Results for films with (100) faces: electron affinity, band gap and ionisation energy

For 15 films with (100) faces, the electron affinity, band gap and ionisation energy were calculated with LAK using VASP. The results are tabulated below. The geometries came from an earlier relaxation with PBE.

```
crystal	crystal structure	film	electron affinity (eV)	band gap (eV)	ionisation energy (eV)
ZrO2(100)	P4_2/nmc	9.1 Å	2.01	3.38	5.4
LaAlO3(100)	I4/mcm	10.8 Å	2.19	4.27	6.5
BaS2(100)	Cmmm	8.6 Å	2.25	1.39	3.6
SiO2(100)	Pna2_1	5.1 Å	2.77	6.06	8.8
MgPbO2(100)	P4/nmm	9.6 Å	3.60	1.55	5.1
SiGeO4(100)	C2	4.2 Å	3.62	4.94	8.6
In5Sb3As2(100)	I-4m2	4.6 Å	3.81	1.16	5.0
Zn3Cd2TeSe4(100)	Imm2	8.5 Å	3.83	1.99	5.8
In3AsP2(100)	I-4m2	8.5 Å	3.88	1.55	5.4
In3Sb2As(100)	I-4m2	9.2 Å	3.91	0.90	4.8
MgCd4TeS4(100)	I-4m2	8.6 Å	3.92	1.55	5.5
TiSnPb2O6(100)	I4/m	8.5 Å	3.99	2.16	6.1
Cd3TeSeS(100)	Imm2	8.9 Å	4.08	1.59	5.7
TiO2(100)	C2/m	11.7 Å	4.60	3.33	7.9
GeO2(100)	rutile	11.2 Å	6.29	2.65	8.9
```

The highest ionisation energy in the table belonged to GeO2(100) (8.9 eV), the lowest to BaS2(100) (3.6 eV). Crystals with a higher ionisation energy mostly had a larger band gap as well. Zn3Cd2TeSe4(100) and ZrO2(100) went against this tendency. Zn3Cd2TeSe4(100) had the higher ionisation energy (5.8 eV against 5.4 eV), yet its band gap (1.99 eV) was smaller than that of ZrO2(100) (3.38 eV). For the 8 entries that contain oxygen, the mean ionisation energy came to 7.2 eV. For the others it came to 5.1 eV. SiO2(100) and GeO2(100) had nearly the same ionisation energy (8.8 eV and 8.9 eV) but clearly different band gaps (6.06 eV and 2.65 eV).